**Crystals that contain tungsten: maximum atomic spin moments**

Given: the maximum atomic spin moments of 11 crystals that contain tungsten, as calculated with r2SCAN+rVV10 in VASP 6.6.1. Before these calculations, the crystal structures were relaxed with PBE+D3(BJ). The mean atomic mass is not a calculated result. It follows from the formula.

| crystal | structure | max. spin moment of an atom (μB) | mean atomic mass (u) |
|---|---|---|---|
| VWSe2S2 | P3m1 | 1.003 | 76.14 |
| VWS4 | P-3m1 | 0.966 | 60.50 |
| VWSeS3 | P3m1 | 0.965 | 68.32 |
| VWMo2S8 | P-6m2 | 0.963 | 56.93 |
| VWS4 | P-6m2 | 0.959 | 60.50 |
| V2W2SeS7 | Pm | 0.958 | 64.41 |
| VWTe2S2 | P3m1 | 0.935 | 92.35 |
| VW3Se4S4 | P-6m2 | 0.935 | 87.22 |
| VWTeS3 | P3m1 | 0.932 | 76.43 |
| ReW2MoSe8 | P-6m2 | 0.851 | 106.80 |
| ReWSeS3 | P3m1 | 0.684 | 90.87 |

VWSe2S2 has the largest maximum atomic spin moment in the table, 1.003 μB. ReWSeS3 has the smallest maximum atomic spin moment, 0.684 μB. Crystals with a higher mean atomic mass mostly have a smaller maximum atomic spin moment. VWSe2S2 and VWS4 (P-6m2) go against it. Although the mean atomic mass of VWSe2S2 (76.14 u) is higher than that of VWS4 (P-6m2) (60.50 u), its maximum atomic spin moment (1.003 μB) is larger than the 0.959 μB of VWS4 (P-6m2). A near-equal mean atomic mass (92.35 u against 90.87 u) does not give VWTe2S2 and ReWSeS3 a similar maximum atomic spin moment. It is 0.935 μB for VWTe2S2 and 0.684 μB for ReWSeS3.